Here we look at 9 point defects in crystals that contain arsenic. For each one, the table gives the outward shift of the neighbours and gap between filled and empty levels, calculated with r2SCAN+rVV10 using the unnamed plane-wave code.

| crystal | crystal structure | defect | mean outward shift of neighbours (Å) | gap between filled and empty levels (eV) |
|---|---|---|---|---|
| PdAs2F12 | P-1 | As vacancy, cell of 29 atoms | 0.155 | 0.085 |
| AlIn2As2P | Imm2 | As-on-Al antisite, cell of 30 atoms | 0.120 | 0.862 |
| InAs | Imm2 | In-on-As antisite, +2.25% biaxial strain in the (110) plane, cell of 32 atoms | 0.120 | 0.079 |
| Al4Ga4Sb5As3 | Cm | As-on-Al antisite (site 1 of 4), cell of 32 atoms | 0.098 | 0.000 |
| LiAsSe2 | C2/m | Se-on-As antisite, cell of 32 atoms | 0.059 | 0.000 |
| Al4Ga3AsP6 | R3m | Ga-on-Al antisite (site 3 of 4), cell of 56 atoms | -0.001 | 1.412 |
| Ga2InSbAs2 | Imm2 | In-on-Sb antisite, −1% biaxial strain in the (001) plane, cell of 30 atoms | -0.065 | 0.230 |
| Ga3In4AsP6 | Cm | P-on-In antisite (site 3 of 4), cell of 28 atoms | -0.114 | 0.202 |
| Al2In3As5 | R3m | Al vacancy (site 2 of 2), cell of 39 atoms | -0.549 | 0.000 |

The gap between filled and empty levels does not follow the outward shift of the neighbours in any clear way for these crystals. The outward shift of the neighbours runs from -0.549 Å for the Al vacancy in Al2In3As5 up to 0.155 Å for the As vacancy in PdAs2F12.